For 9 crystals that contain selenium, the mean nearest-neighbour distance and minimum direct gap were calculated with PBEsol+D3(BJ) using SIESTA, and the results are collected in the table below. Unlike the other columns, the mean atomic mass is taken from the formula rather than from the calculations.

| crystal | structure | mean atomic mass (u) | mean nearest-neighbour distance (Å) | minimum direct gap (eV) |
|---|---|---|---|---|
| Zn6Cd2SeS7 | Cm | 57.5 | 2.3449 | 1.689 |
| Al2SeS | Cm | 41.2 | 2.3546 | 1.494 |
| HgAl2Se4 | I-4 | 81.5 | 2.4330 | 1.732 |
| MgZn3Se4 | P3m1 | 67.0 | 2.4523 | 1.662 |
| ZnCdSe2 | R3m | 83.9 | 2.4851 | 0.848 |
| Zn2TeSe | P-4m2 | 84.3 | 2.4960 | 1.290 |
| Mg3BeHg3Se7 | R3m | 88.3 | 2.5088 | 0.275 |
| Cd2SeS | P3m1 | 84.0 | 2.5470 | 0.744 |
| Cd2TeSe | P-4m2 | 107.8 | 2.6494 | 0.639 |

In terms of mean nearest-neighbour distance, Cd2TeSe (2.6494 Å) and Zn6Cd2SeS7 (2.3449 Å) mark the two ends of the range. As a rule, though not without exceptions, the crystals with a larger mean nearest-neighbour distance are also those with a higher mean atomic mass. Al2SeS and Zn6Cd2SeS7 illustrate an exception: the mean nearest-neighbour distance of Al2SeS (2.3546 Å) is larger than that of Zn6Cd2SeS7 (2.3449 Å), but the mean atomic mass of Al2SeS (41.2 u) is lower than that of Zn6Cd2SeS7 (57.5 u).